Calculated values of minimum direct gap and electron affinity for 14 films that contain sulfur are collected in the table. The calculations used HSE06@PBE in GPAW. All structures come from an earlier relaxation with PBEsol, a different method.

| crystal | crystal structure | film | minimum direct gap (eV) | electron affinity (eV) |
|---|---|---|---|---|
| Hf3Sn3S10O2(110) | – | 8 Å, O at the surface | 1.7 | 4.837 |
| SnS(110) | Pnma | 9.4 Å | 1.2 | 4.176 |
| K3Ag2Bi5S10(11-20) | – | 10 Å, Ag at the surface | 1.5 | 4.331 |
| AgPS3(010) | C2/m | 13.5 Å | 2.8 | 3.579 |
| AgBi2S3Cl(010) | P2_1/m | 4.0 Å | 2.5 | 3.592 |
| Pb2P2S7(001) | C2 | 21.8 Å | 2.9 | 3.511 |
| MgCdS2(110) | P4/mmm | 15.9 Å | 2.2 | 4.262 |
| Ir2SbAsS2(001) | P2_1 | 17.7 Å | 1.1 | 4.333 |
| CsKS(110) | half-Heusler | 8.2 Å | 2.6 | 1.446 |
| LiGaSeS(100) | Pmn2_1 | 7.8 Å | 3.3 | 3.480 |
| GeS(11-20) | R3m | 3.8 Å | 2.2 | 3.636 |
| C5S2O8(0001) | – | 8 Å, S at the surface | 3.9 | 3.042 |
| Mg3HgTe3S(11-20) | P3m1 | 6.7 Å | 2.6 | 3.270 |
| Ba2ZrS4(100) | I4/mmm | 7.4 Å | 2.2 | 2.892 |

At the top of the range, C5S2O8(0001) reaches a minimum direct gap of 3.9 eV. At the bottom stands Ir2SbAsS2(001) with 1.1 eV. The minimum direct gap and the electron affinity tend to move in opposite directions: a crystal whose minimum direct gap is larger usually has a smaller electron affinity. Against the trend, the electron affinity of AgPS3(010) (3.579 eV) is larger than that of Ba2ZrS4(100) (2.892 eV), even though the minimum direct gap of AgPS3(010) is larger, 2.8 eV against 2.2 eV. The same kind of exception occurs for LiGaSeS(100) against CsKS(110). With 3.3 eV, LiGaSeS(100) has the larger minimum direct gap of the two (2.6 eV for CsKS(110)), while its electron affinity of 3.480 eV is larger than the 1.446 eV of CsKS(110).